All values in the table below are results of calculations with PBE in CP2K. They give the surface energy and mean nearest-neighbour distance of 10 films that contain tantalum.

| crystal | crystal structure | film | surface energy (J/m²) | mean nearest-neighbour distance (Å) |
|---|---|---|---|---|
| TaBiO4(110) | I4_1/amd | 5.3 Å | 0.5 | 1.9174 |
| Ta2O5(010) | Pmmn | 19.5 Å | 0.7 | 1.8988 |
| TaN(11-20) | WC type | 10.2 Å | 3.2 | 2.1640 |
| TaNbN2(010) | Imm2 | 7.2 Å | 3.2 | 2.1165 |
| YTaO4(100) | I-4m2 | 8.0 Å | 0.6 | 1.9687 |
| LuTaO4(001) | P2/c | 7.9 Å | 1.4 | 1.9346 |
| ScTaO4(100) | Cmmm | 13.4 Å | 1.6 | 1.9185 |
| TaRu3(111) | Cu3Au type | 8.9 Å | 2.3 | 2.6362 |
| TaW3(110) | Fm-3m | 4.5 Å | 3.1 | 2.6284 |
| HfTa2C3(10-10) | P-3m1 | 11.0 Å | 3.8 | 2.1113 |

The largest mean nearest-neighbour distance in the table belongs to TaRu3(111), with 2.6362 Å, and the smallest to Ta2O5(010), with 1.8988 Å. Crystals with a larger mean nearest-neighbour distance tend to have a higher surface energy as well. Of TaRu3(111) and HfTa2C3(10-10), it is TaRu3(111) that has the larger mean nearest-neighbour distance (2.6362 Å, against 2.1113 Å for HfTa2C3(10-10)). Its surface energy, however, is lower: 2.3 J/m² against 3.8 J/m².